### Crystals that contain bismuth: density, mean nearest-neighbour distance and minimum direct gap

The calculations used rSCAN as implemented in GPAW 26.7.0. They were carried out for 6 crystals that contain bismuth. The table gives the resulting density, mean nearest-neighbour distance and minimum direct gap. The mean atomic mass depends only on the formula. It is not an output of the calculations.

| crystal | mean atomic mass (u) | density (g/cm³) | mean nearest-neighbour distance (Å) | minimum direct gap (eV) |
|---|---|---|---|---|
| VFeBi | 105.3 | 10.243 | 2.552 | 1.2 |
| NbFeBi | 119.2 | 10.763 | 2.617 | 1.5 |
| ScNiBi | 104.2 | 8.681 | 2.688 | 1.2 |
| LuNiBi | 147.5 | 11.482 | 2.750 | 0.5 |
| HfRhBi | 163.5 | 12.509 | 2.765 | 0.6 |
| YNiBi | 118.9 | 8.845 | 2.791 | 1.0 |

The table shows a tendency. A larger minimum direct gap usually comes with a smaller mean nearest-neighbour distance. YNiBi does not fit this pattern when set beside LuNiBi. Its minimum direct gap is larger, 1.0 eV against 0.5 eV. Its mean nearest-neighbour distance is larger, 2.791 Å against 2.750 Å.